A computational survey of maximum gap near the Fermi level and change in volume per atom in point defects in crystals that contain molybdenum

For 9 point defects in crystals that contain molybdenum, the table lists the maximum gap near the Fermi level and change in volume per atom as computed with r2SCAN+D3(BJ). I ran all calculations in the unnamed plane-wave code.

\begin{tabular}{lrrrr}
\hline
crystal & crystal structure & defect & max. gap near the Fermi level (eV) & change in volume (\%) \\
\hline
Mo2SBr2 & Cmcm & Se-doped, cell of 30 atoms & 1.04 & -1.671 \\
W2Mo3Se7S3 & Cm & P-doped, cell of 30 atoms & 0.79 & -0.981 \\
MoSeS & P-6m2 & 12.5\% P & 0.50 & -0.970 \\
WMoS4 & Cm & As-doped, cell of 36 atoms & 0.83 & -0.433 \\
MoS2 & R3m & 3.12\% As & 0.85 & -0.355 \\
Mo2Te3Se & P3m1 & Bi-doped, cell of 24 atoms & 0.37 & 1.064 \\
SrMoO4 & I4\_1/a & Ba-doped, cell of 48 atoms & 4.19 & 1.821 \\
MoSe2 & P6\_3/mmc & Ga-doped, cell of 24 atoms & 0.53 & 2.021 \\
WMoSe2S2 & Cm & Te-doped, cell of 36 atoms & 1.01 & 2.580 \\
\hline
\end{tabular}

Of all entries, Te-doped WMoSe2S2 has the largest change in volume per atom (2.580 %) and Se-doped Mo2SBr2 the smallest (-1.671 %). I find no clear relation between the change in volume per atom and the maximum gap near the Fermi level in this set. The mean change in volume per atom is -0.305 % for the 6 crystals that contain sulfur and 1.635 % for those that do not.